This page lists the formation energy, lattice parameter b and lattice parameter c of 8 crystals of space group Pmm2 that contain nitrogen. I calculated all values with rVV10 in VASP 6.6.1.

| crystal | formation energy (eV/atom) | b (Å) | c (Å) |
|---|---|---|---|
| InB3As2N2 | 0.3846 | 6.35 | 5.84 |
| GaB3As2N2 | 0.1523 | 6.66 | 5.54 |
| AlB3As2N2 | -0.0251 | 6.63 | 5.51 |
| Ga2B2PN3 | -0.0437 | 6.80 | 5.36 |
| GaB3P2N2 | -0.0951 | 6.76 | 5.37 |
| Ti2TaNbN4 | -1.4148 | 5.42 | 5.16 |
| Hf2TaNbN4 | -1.4332 | 5.58 | 5.35 |
| Zr2TaNbN4 | -1.4445 | 5.60 | 5.39 |

Of all entries, InB3As2N2 has the largest lattice parameter c, at 5.84 Å, and Ti2TaNbN4 has the smallest, at 5.16 Å. Crystals with a larger lattice parameter c mostly have a higher formation energy as well, though not in every case. One exception is Zr2TaNbN4: its lattice parameter c is larger than that of Ga2B2PN3 (5.39 Å against 5.36 Å), yet its formation energy is lower (-1.4445 eV/atom against -0.0437 eV/atom). The 3 crystals that contain arsenic have a mean lattice parameter c of 5.63 Å. The others average 5.33 Å.